# Band gap and effective hole mass across crystals of space group C2/m

This table covers 11 crystals of space group C2/m. Its columns give the band gap and effective hole mass, computed with LDA using SIESTA. Before these calculations, the crystal structures had been relaxed. The method for that was r2SCAN+D3(BJ). These numbers do not show which crystals can actually be made. A few of them exist only on paper.

```
crystal     band gap (eV)  hole mass (mₑ)
Pt2Sn3S10           1.222           1.159
Zr4HfPtS12          0.790           0.898
ZrHf4S10            0.810           0.740
BiI                 0.628           0.709
Zr2PtSnS8           0.597           0.635
PtSn2S6             1.129           0.620
BiSbSe3             0.302           0.517
ZrHf4Se10           0.397           0.488
PtSn2Se2S4          0.449           0.445
Ga3Te2S             0.908           0.429
InSe                0.939           0.275
```

In the table, Pt2Sn3S10 has the largest effective hole mass. That value is 1.159 mₑ. At the other end sits InSe, with 0.275 mₑ. Now compare the band gap with the effective hole mass. In this table there is no clear relation between them. Group the crystals. The 4 that contain selenium have a mean effective hole mass of 0.431 mₑ. The remaining ones have a mean of 0.741 mₑ.